# Crystals that contain nickel compared by transverse speed of sound, mean nearest-neighbour distance, maximum zone-centre phonon frequency without LO shift and density

The table lists the transverse speed of sound, mean nearest-neighbour distance, maximum zone-centre phonon frequency without LO shift and density of 16 crystals that contain nickel, all calculated with SevenNet-l3i5 in SevenNet.

```
crystal         structure  transverse speed of sound (km/s)  mean nearest-neighbour distance (Å)  max. phonon at Γ, no LO shift (cm⁻¹)  density (g/cm³)
Ti2Ni        antifluorite                              1.54                                 2.52                                   207            5.181
ZnNiAgPd               Cm                              1.97                                 2.68                                   222            9.577
Al8Ni5Cu2Ir          Cmmm                              2.16                                 2.51                                   364            6.840
CoNiPt2              P2/m                              2.19                                 2.63                                   269           15.543
FeNi2Pt              Pmmm                              2.23                                 2.53                                   221           12.379
Ni3Pd            P6_3/mmc                              2.25                                 2.52                                   261            9.683
Fe6Co2NiPt3          Amm2                              2.26                                 2.48                                   275           11.956
MnFe2Ni5Pt4          Pmmm                              2.33                                 2.58                                   236           13.235
EuAl9NiPd           P-6m2                              2.38                                 2.56                                   462            4.254
Ni2Cu3               C2/m                              2.48                                 2.50                                   260            9.046
CoNi2Pt              Pmmm                              2.50                                 2.51                                   250           12.631
Ni3PdSi4           Pmc2_1                              2.66                                 2.32                                   398            6.325
Ni3RuSi4               Pm                              2.93                                 2.32                                   403            6.383
Al8Co3Ni5            Pmmm                              2.97                                 2.48                                   330            5.956
Al4NiCu            P4/mmm                              3.19                                 2.47                                   389            4.016
CoNiB                Ima2                              3.53                                 2.12                                   531            8.187
```

The transverse speed of sound ranges from 1.54 km/s for Ti2Ni up to 3.53 km/s for CoNiB. On the whole, the transverse speed of sound is lower where the mean nearest-neighbour distance is larger, although the rule is not strict. One exception is MnFe2Ni5Pt4, which has a larger mean nearest-neighbour distance than Al8Ni5Cu2Ir (2.58 Å against 2.51 Å) but a higher transverse speed of sound (2.33 km/s against 2.16 km/s). The comparison of Fe6Co2NiPt3 with Al4NiCu shows that a similar mean nearest-neighbour distance (2.48 Å and 2.47 Å) does not imply a similar transverse speed of sound (2.26 km/s and 3.19 km/s).